### Data on crystals that contain mercury: volume per atom and density

The table below gives the volume per atom and density of 15 crystals that contain mercury, calculated with PBE in Quantum ESPRESSO. The mean atomic mass requires no calculation, being determined by the formula.

```
crystal       structure  volume per atom (Å³)  mean atomic mass (u)  density (g/cm³)
HgPd2Se3          P-3m1                  21.9                   108             8.24
LiHg            WC type                  20.6                   104             8.35
LiCuHgI4           P222                  36.4                   111             5.07
Ca2Hg3Sn           R-3m                  27.0                   133             8.22
HgS              P6_3mc                  27.0                   116             7.15
Ca2Hg3Si           R-3m                  24.2                   118             8.11
HgSb2O6           P-31m                  13.9                    60             7.19
Hg5Se3S2          I-4m2                  29.2                   130             7.41
Cu2Hg2N          P4/mmm                  17.8                   108            10.12
Hg2Os2O7          Fd-3m                  12.7                    81            10.65
Hg4Te2SeS          P3m1                  32.9                   146             7.37
Cd4Hg4Te6SeS       Pmm2                  34.5                   133             6.40
BeCd2HgTe4           Pm                  32.6                   118             6.02
Cd5Hg3Se4S4         R3m                  28.3                   100             5.90
HgBi2O6        P4_2/mnm                  14.9                    79             8.83
```

Of the crystals listed, LiCuHgI4 has the largest volume per atom (36.4 Å³) and Hg2Os2O7 the smallest volume per atom (12.7 Å³). The volumes per atom and densities broadly run in opposite directions: crystals with a larger volume per atom mostly show a lower density. The tendency does not hold for HgPd2Se3 and HgSb2O6. Here the crystal with the larger volume per atom, HgPd2Se3 (21.9 Å³ against 13.9 Å³), has the higher density (8.24 g/cm³ against 7.19 g/cm³). The higher density of HgPd2Se3 compared with HgSb2O6, despite its larger volume per atom, comes from its heavier atoms. Their mean mass is 108 u, whereas for HgSb2O6 it is 60 u, and density is mean atomic mass over volume per atom. Another exception is found for Hg4Te2SeS and Cd5Hg3Se4S4. Of the two, Hg4Te2SeS has the larger volume per atom, at 32.9 Å³ against 28.3 Å³, but its density (7.37 g/cm³) is higher than that of Cd5Hg3Se4S4 (5.90 g/cm³). Density equals the mean atomic mass divided by the volume per atom. For Hg4Te2SeS the mean atomic mass is 146 u and for Cd5Hg3Se4S4 it is 100 u, and this outweighs the larger volume per atom of Hg4Te2SeS, making it the denser crystal.